Values of ionisation energy and net spin moment per atom for 8 films that contain fluorine. They were calculated in VASP with r2SCAN.

| crystal | crystal structure | film | ionisation energy (eV) | net moment per atom (μB) |
|---|---|---|---|---|
| LiCoF4(010) | P2_1/c | 9.6 Å | 8.5 | 0.667 |
| MnNiF6(11-20) | R-3 | 12.4 Å | 8.4 | 0.625 |
| BaNiF4(010) | Cmc2_1 | 14.4 Å | 6.5 | 0.333 |
| Rb2NaCoF6(110) | Fm-3m | 6.1 Å | 6.3 | 0.400 |
| NaMoF6(001) | Fm-3m | 8.3 Å | 6.1 | 0.125 |
| Na2CuF4(010) | P2_1/c | 9.2 Å | 5.6 | 0.143 |
| MoBiF6(10-10) | R-3 | 4.9 Å | 5.4 | 0.375 |
| Cs2TlMoF6(110) | Fm-3m | 10.1 Å | 3.5 | 0.300 |

For net spin moment per atom, the top value is 0.667 μB, for LiCoF4(010). The bottom value is 0.125 μB, for NaMoF6(001). The net spin moment per atom follows the ionisation energy in most cases. A higher ionisation energy tends to mean a larger net spin moment per atom. NaMoF6(001) goes against this: its ionisation energy is higher than that of MoBiF6(10-10) (6.1 eV against 5.4 eV), yet its net spin moment per atom is smaller (0.125 μB against 0.375 μB). Split the table by whether the crystals contain sodium. The 3 that do have a mean net spin moment per atom of 0.223 μB. The others average 0.460 μB.